Maximum atomic spin moment and density of states near the Fermi level of crystals that contain thallium

The table lists the calculated maximum atomic spin moment and density of states near the Fermi level of 17 crystals that contain thallium, obtained with PBE in VASP.

| crystal | max. spin moment of an atom (μB) | DOS within 0.2 eV of the Fermi level (states/eV per atom) |
|---|---|---|
| MnCrTl2Cl6 (P4/mmm) | 4.44 | 0.09 |
| Cs2TlNiF6 (Fm-3m) | 0.96 | 0.28 |
| Cs2MnTlF6 (Fm-3m) | 3.71 | 0.38 |
| CrTlS2 (R3m) | 2.81 | 0.40 |
| TlFeO3 (R-3c) | 2.79 | 0.49 |
| VTl2CS (P-6m2) | 1.07 | 0.54 |
| Cr3TlB4 (Pmmm) | 0.58 | 0.58 |
| TlCo2S2 (I4/mmm) | 0.79 | 0.66 |
| TlCo3N (Pm-3m) | 0.99 | 0.66 |
| Mn3Zn2Tl (P4/mmm) | 3.50 | 0.68 |
| MnTl2CoCl6 (P-3m1) | 4.35 | 0.73 |
| MnTl2CoI6 (P-3m1) | 4.23 | 0.76 |
| K2TlRuF6 (Fm-3m) | 0.84 | 0.76 |
| K2VTlF6 (Fm-3m) | 1.85 | 0.76 |
| CrTl2Ni3Se4 (P-4m2) | 2.80 | 0.93 |
| LiTlRu2 (I4/mmm) | 1.03 | 1.12 |
| Nd3Tl (Cu3Au type) | 3.31 | 3.46 |

The density of states near the Fermi level of these crystals shows no clear dependence on their maximum atomic spin moment. Of the crystals listed, Nd3Tl has the highest density of states near the Fermi level (3.46 states/eV per atom) and MnCrTl2Cl6 the lowest density of states near the Fermi level (0.09 states/eV per atom).